For 11 crystals of space group Cm, PET-OMAD-S calculations in UPET yield the mean nearest-neighbour distance and density shown in the table. We take the mean atomic mass from the formula. It is not a calculation result.

| crystal | mean nearest-neighbour distance (Å) | mean atomic mass (u) | density (g/cm³) |
|---|---|---|---|
| CdH2O2 | 1.24 | 29 | 4.968 |
| Al2GaSb3 | 2.65 | 81 | 4.678 |
| Ga2PN | 2.07 | 46 | 4.983 |
| GaAlAs2 | 2.45 | 62 | 4.483 |
| GaAlN2 | 1.91 | 31 | 4.739 |
| Sc3Al2BN6 | 1.83 | 24 | 3.291 |
| HfTi3O8 | 1.86 | 38 | 5.006 |
| SiGe | 2.38 | 50 | 3.938 |
| Zr2HfWC4 | 2.24 | 74 | 10.423 |
| Y3Sc2In3N8 | 2.30 | 51 | 6.564 |
| Si8Ge3C | 2.22 | 38 | 3.190 |

Al2GaSb3 tops the table in mean nearest-neighbour distance with 2.65 Å. CdH2O2 sits at the bottom with 1.24 Å. In general, where the mean nearest-neighbour distance is larger, the mean atomic mass is higher too.

One exception is SiGe compared with Zr2HfWC4. Its mean nearest-neighbour distance is larger (2.38 Å against 2.24 Å), while its mean atomic mass is lower (50 u against 74 u). Zr2HfWC4 and Si8Ge3C have nearly the same mean nearest-neighbour distance, 2.24 Å and 2.22 Å, but clearly different mean atomic masses, 74 u and 38 u.

Some of these crystals exist only on paper, and calculations of this kind do not show whether all of them can be made.